The table gives band gap, effective electron mass and volume per atom of 11 crystals that contain caesium. These are calculated values, obtained with PBEsol in Quantum ESPRESSO 7.5. Unlike the other columns, mean atomic mass is not a calculated value. It is set by the formula.

| crystal | structure | band gap (eV) | electron mass (mₑ) | volume per atom (Å³) | mean atomic mass (u) |
|---|---|---|---|---|---|
| CsCu2I3 | Cmcm | 1.846 | 0.3 | 33.252 | 106.8 |
| Cs6Br4O | R-3c | 2.062 | 0.4 | 41.354 | 103.0 |
| Cs2BrCl | Heusler | 4.829 | 0.3 | 35.897 | 95.3 |
| Cs2PdC2 | P-3m1 | 1.635 | 0.5 | 28.176 | 79.3 |
| Cs3NaCl4 | Pm-3m | 4.068 | 0.5 | 37.874 | 70.4 |
| Cs2ZnCdO3 | Pc | 0.878 | 0.2 | 18.412 | 70.2 |
| Cs2NaInCl6 | Fm-3m | 3.093 | 0.4 | 28.895 | 61.6 |
| CsLiSnN2 | P-4m2 | 0.570 | 0.2 | 18.910 | 57.3 |
| CsRb3O4 | C2 | 1.774 | 0.6 | 22.511 | 56.7 |
| CsK3Cl4 | Pm-3m | 4.587 | 0.4 | 33.597 | 49.0 |
| CsRbNiF6 | F-43m | 1.756 | 4.0 | 18.053 | 43.5 |

The trend is positive. Crystals whose volume per atom is larger usually show a larger band gap. Cs6Br4O and CsK3Cl4 go against this. Cs6Br4O has the larger volume per atom (41.354 Å³ against 33.597 Å³), yet its band gap is smaller: 2.062 eV against 4.587 eV. Grouped by whether they contain chlorine: mean volume per atom is 34.066 Å³ for the 4 that do and 25.810 Å³ for those that do not. The volume per atom ranges from 18.053 Å³ for CsRbNiF6 to 41.354 Å³ for Cs6Br4O. CsCu2I3 (33.252 Å³) and CsK3Cl4 (33.597 Å³) are close in volume per atom. Their band gap values, 1.846 eV and 4.587 eV, are well apart.